**Lattice parameter a and net spin moment per atom of selected crystals of space group Im-3m that contain iron**

Using VASP at the PBEsol level, the lattice parameter a and net spin moment per atom were obtained for 12 crystals of space group Im-3m that contain iron. They are listed below.

```
crystal    a (Å)  net moment per atom (μB)
Ti4FeCo3   5.861                     0.270
Fe7Ru      5.673                     2.101
Mn3FeIr12  7.548                     0.508
Fe4Co3Ni   5.595                     2.065
FeMo7      6.194                     0.240
Ta3NbFe12  7.251                     0.710
Fe7Co      5.592                     2.229
TaNb3Fe12  7.245                     0.699
Ti3Fe5     5.754                     0.540
Fe5Co3     5.604                     2.281
Ti4Fe3Co   5.836                     0.090
Fe7W       5.682                     1.720
```

The net spin moment per atom tends to fall as the lattice parameter a rises. Ta3NbFe12 and Ti4Fe3Co go against this: Ta3NbFe12 has the larger lattice parameter a (7.251 Å against 5.836 Å), yet its net spin moment per atom is larger (0.710 μB against 0.090 μB).

Ti3Fe5 (5.754 Å) and Fe7W (5.682 Å) are close in lattice parameter a. Their net spin moments per atom, 0.540 μB and 1.720 μB, are not. Crystals that contain cobalt (5 of them) have an average lattice parameter a of 5.698 Å, and the others one of 6.478 Å. Of all the entries, Mn3FeIr12 has the largest lattice parameter a, at 7.548 Å. The smallest is that of Fe7Co, at 5.592 Å.